Summary of computed formation energy and net spin moment per atom for crystals of four elements

The table lists the formation energy and net spin moment per atom of 9 crystals of four elements, calculated with PBEsol in GPAW. Unlike the other columns, the mean atomic mass was derived from the chemical formula rather than from the calculations.

| crystal | structure | mean atomic mass (u) | formation energy (eV/atom) | net moment per atom (μB) |
|---|---|---|---|---|
| MnFe2PdPt2 | P4/mmm | 110.5 | -0.135 | 1.75 |
| FeCo2Ni3Pd2 | Pm | 70.3 | 0.046 | 1.11 |
| NaLiMn2Cl6 | R3 | 35.3 | -1.356 | 1.00 |
| Cr3GaFe3Bi | Pm | 75.3 | 0.290 | 0.90 |
| Y2Mn2S3O3 | P-4m2 | 43.2 | -1.719 | 0.69 |
| Y3Ti5CdSi6 | P31m | 52.5 | -0.402 | 0.26 |
| La2TiNiO6 | Fm-3m | 48.0 | -2.838 | 0.20 |
| Na4VSiF12 | R-3m | 22.2 | -2.886 | 0.06 |
| CaMnCdO4 | I4mm | 38.8 | -1.875 | 0.00 |

The net spin moment per atom ranged from 0.00 μB for CaMnCdO4 to 1.75 μB for MnFe2PdPt2. The net spin moment per atom tended to be larger where the formation energy was higher, with some exceptions. An exception was Cr3GaFe3Bi, whose formation energy of 0.290 eV/atom exceeded the -0.135 eV/atom of MnFe2PdPt2, while its net spin moment per atom of 0.90 μB was smaller than the 1.75 μB of MnFe2PdPt2.